The following table gives calculated values of elastic constant C44, longitudinal speed of sound, formation energy and Young's modulus for 14 crystals of space group P-3m1. All calculations used SevenNet-l3i5 and were run in SevenNet 0.13.0.

```
crystal    C44 (GPa)  longitudinal speed of sound (km/s)  formation energy (eV/atom)  Young's modulus (GPa)
AlInCu2O4       27.8                                 6.1                      −1.518                 129.52
Cr3NiBi4        30.9                                 3.0                       0.275                  51.28
SrCa2F6         40.1                                 5.9                      −3.966                  87.48
Ta2Co9W         92.1                                 5.7                      −0.218                 276.86
MnCdS2           4.1                                 4.2                      −0.505                  32.79
HfWN2           76.1                                 5.6                      −0.757                 267.18
Gd8Se3SO8       55.9                                 4.7                      −3.090                 128.00
CoAgAs2         16.6                                 4.0                      −0.115                  45.74
CoCu            48.7                                 5.5                       0.025                 149.56
Sc2AlN3        104.1                                 9.0                      −1.651                 267.45
Sc2GaInO6       58.2                                 6.6                      −2.454                 116.11
LiTi2O3         47.6                                 6.7                      −2.555                 128.51
Ga3Te2S         19.9                                 3.4                      −0.240                  41.51
CuAu5Sn6        16.0                                 2.9                      −0.166                  41.19
```

In general, the higher the formation energy, the lower the longitudinal speed of sound, although the trend is not strict. The trend does not hold for every pair. AlInCu2O4 has the higher formation energy (−1.518 eV/atom against −3.090 eV/atom), yet its longitudinal speed of sound is higher than that of Gd8Se3SO8 (6.1 km/s against 4.7 km/s). Of the crystals in the table, 4 contain oxygen. Their mean formation energy is −2.404 eV/atom, against −0.732 eV/atom for the others.